## A table of band gap, ionisation energy and electron affinity for films with (100) faces

Below are the band gap, ionisation energy and electron affinity of 7 films with (100) faces. All values were calculated with HSE06@PBE in GPAW. The crystal structures had been relaxed with LDA before these calculations.

| crystal | crystal structure | film | band gap (eV) | ionisation energy (eV) | electron affinity (eV) |
|---|---|---|---|---|---|
| Zr2TeSO2(100) | P2_1 | 17.4 Å | 2.11 | 5.8 | 3.658 |
| Al3As2P(100) | I-4m2 | 5.9 Å | 0.96 | 5.9 | 4.898 |
| Li3AlGa2O6(100) | C2/m | 4.3 Å | 3.92 | 6.2 | 2.263 |
| LiAgS(100) | Cmcm | 4.5 Å | 3.40 | 6.3 | 2.887 |
| ZrHfO4(100) | Pmmn | 7.1 Å | 5.40 | 6.9 | 1.484 |
| GeO2(100) | rutile | 6.6 Å | 4.17 | 9.8 | 5.654 |
| RbGaF4(100) | I-4m2 | 11.1 Å | 7.37 | 10.3 | 2.881 |

The largest band gap belongs to RbGaF4(100), at 7.37 eV, while Al3As2P(100) has the smallest, at 0.96 eV. As a tendency, the band gap increases with the ionisation energy, so crystals with a higher ionisation energy mostly show a larger band gap. An exception is Al3As2P(100), whose ionisation energy of 5.9 eV is higher than that of Zr2TeSO2(100) (5.8 eV), while its band gap, 0.96 eV, is smaller than that of Zr2TeSO2(100), 2.11 eV.